### Molybdenum vacancies in crystals that contain sulfur and their calculated maximum shift of a host atom and outward shift of the neighbours

The following table summarizes the maximum shift of a host atom and outward shift of the neighbours calculated for 11 molybdenum vacancies in crystals that contain sulfur, where every calculation used MACE-MPA-0+D3(BJ) in MACE.

```
crystal	crystal structure	defect	max. shift of a host atom (Å)	mean outward shift of neighbours (Å)
Mo2TeS3	P3m1	Mo vacancy (next to 3 S and 3 Te), cell of 23 atoms	0.233	-0.110
WMoS4	P-6m2	Mo vacancy, cell of 23 atoms	0.130	-0.130
MoS2	P6_3/mmc	Mo vacancy, +2% biaxial strain in the (0001) plane, cell of 23 atoms	0.101	-0.100
WMoSeS3	Cm	Mo vacancy, cell of 35 atoms	0.184	-0.129
WMoTe2S2	P3m1	Mo vacancy (next to 6 S), cell of 35 atoms	0.262	-0.009
W2Mo2Se7S	Cm	Mo vacancy (site 1 of 2), cell of 23 atoms	0.162	-0.130
WMo3S8	Pmm2	Mo vacancy (site 2 of 3), cell of 23 atoms	0.099	-0.088
WMoSe2S2	Pm	Mo vacancy (site 2 of 2), cell of 23 atoms	0.205	-0.130
WMo3Se4S4	P3m1	Mo vacancy (site 3 of 3), cell of 35 atoms	0.154	-0.136
Mo2TeSe2S	P3m1	Mo vacancy (next to 3 Se and 3 Te), +1.6% biaxial strain in the (0001) plane, cell of 23 atoms	0.214	-0.123
Mo2Se3S	P3m1	Mo vacancy (next to 3 S and 3 Se), cell of 23 atoms	0.155	-0.122
```

- The largest outward shift of the neighbours in the table is found for the Mo vacancy in WMoTe2S2, at -0.009 Å, and the smallest for the Mo vacancy in WMo3Se4S4, at -0.136 Å.
- Within this table, the maximum shift of a host atom and the outward shift of the neighbours show no clear relation to each other.
- The 6 crystals that contain selenium have a mean outward shift of the neighbours of -0.128 Å, while the remaining ones average -0.087 Å.